Computed band gap, volume per atom, lattice parameter b and lattice parameter c of selected crystals of space group Ama2 that contain tin

Listed are 7 crystals of space group Ama2 that contain tin with their band gap, volume per atom, lattice parameter b and lattice parameter c, as calculated by PBE in Quantum ESPRESSO 7.5.

```json
[
  {"crystal": "SnPb2Te4", "band gap (eV)": 0.6, "volume per atom (Å³)": 37.34, "b (Å)": 11.4302, "c (Å)": 8.12},
  {"crystal": "BaCu2SnSe4", "band gap (eV)": 0.4, "volume per atom (Å³)": 27.44, "b (Å)": 11.4269, "c (Å)": 6.85},
  {"crystal": "Ba2SnS4", "band gap (eV)": 2.4, "volume per atom (Å³)": 31.12, "b (Å)": 10.9314, "c (Å)": 7.63},
  {"crystal": "SnPb2Se4", "band gap (eV)": 1.3, "volume per atom (Å³)": 30.99, "b (Å)": 10.7710, "c (Å)": 7.70},
  {"crystal": "SnPb2S4", "band gap (eV)": 1.7, "volume per atom (Å³)": 27.66, "b (Å)": 10.4556, "c (Å)": 7.45},
  {"crystal": "Ca2SnS4", "band gap (eV)": 2.4, "volume per atom (Å³)": 25.04, "b (Å)": 10.1993, "c (Å)": 7.02},
  {"crystal": "Nb2VSn", "band gap (eV)": 0.0, "volume per atom (Å³)": 17.72, "b (Å)": 7.3403, "c (Å)": 7.45}
]
```

- For SnPb2Te4, a lattice parameter c of 8.12 Å is obtained, the largest in the table. The smallest, 6.85 Å, is obtained for BaCu2SnSe4.
- Crystals with a larger lattice parameter c tend to have a larger volume per atom as well, though not without exceptions.
- The tendency does not hold for Nb2VSn compared with BaCu2SnSe4. With lattice parameter c values of 7.45 Å and 6.85 Å, their volumes per atom are 17.72 Å³ and 27.44 Å³, so the volume per atom of Nb2VSn is smaller.

Measured band gaps are usually larger than those calculated with PBE.